This table records the formation energy, density and minimum direct gap calculated for 11 crystals that contain germanium. VASP was used with rSCAN throughout.

```
crystal    structure  formation energy (eV/atom)  density (g/cm³)  minimum direct gap (eV)
SiGeO4           I-4                     -2.3888            2.966                      5.5
SiGeO4          P2_1                     -2.4036            2.973                      5.2
Zr2GeSnO8       Cmm2                     -2.7563            5.912                      3.1
Ge3N4         P6_3/m                     -0.2182            5.278                      2.6
SiGe            R-3m                      0.0168            3.903                      1.2
GeTe             R3m                     -0.0343            5.902                      0.9
SiGe        wurtzite                      0.0392            3.905                      0.8
SiGe            Imm2                      0.0199            3.904                      0.6
Ru4Si3Ge          R3                     -0.5358            8.686                      0.4
Si3Ge5Sn2      I-4m2                      0.0777            4.709                      0.3
SiGe2Sn        P-4m2                      0.0758            4.875                      0.3
```

- No crystal in the table had a formation energy above that of Si3Ge5Sn2, which was 0.0777 eV/atom, or below that of Zr2GeSnO8, which was -2.7563 eV/atom.
- In most cases, a larger minimum direct gap went with a lower formation energy.
- SiGe (R-3m) and Ru4Si3Ge went against this. With a minimum direct gap of 1.2 eV, SiGe (R-3m) exceeded Ru4Si3Ge, at 0.4 eV, yet the formation energy of SiGe (R-3m) was 0.0168 eV/atom and thus higher than the -0.5358 eV/atom of Ru4Si3Ge.
- A mean formation energy of -2.5162 eV/atom was found for the 3 crystals that contain oxygen, compared with -0.0699 eV/atom for the remaining ones.